Below are 8 films with (110) faces that contain iron with their surface energy and mean nearest-neighbour distance, each calculated with MACE-MPA-0 using MACE 0.3.16.

```
crystal,crystal structure,film,surface energy (J/m²),mean nearest-neighbour distance (Å)
FeNi(110),P4/mmm,7.1 Å,2.57,2.466
Fe2Ni3(110),I4/mmm,7.1 Å,2.52,2.445
MnFe(110),CsCl type,5.9 Å,2.46,2.420
MnFeB8(110),P2/m,5.0 Å,1.86,1.745
Fe2CoNi(110),P4/mmm,4.1 Å,1.94,2.365
FeNiB(110),Fmmm,5.3 Å,2.59,2.078
Fe2CoNiB2(110),Fmm2,3.6 Å,2.49,2.003
Fe(110),bcc,16.0 Å,2.33,2.473
```

Across these entries, mean nearest-neighbour distance and surface energy vary without a clear connection. The largest mean nearest-neighbour distance belongs to Fe(110), the smallest to MnFeB8(110).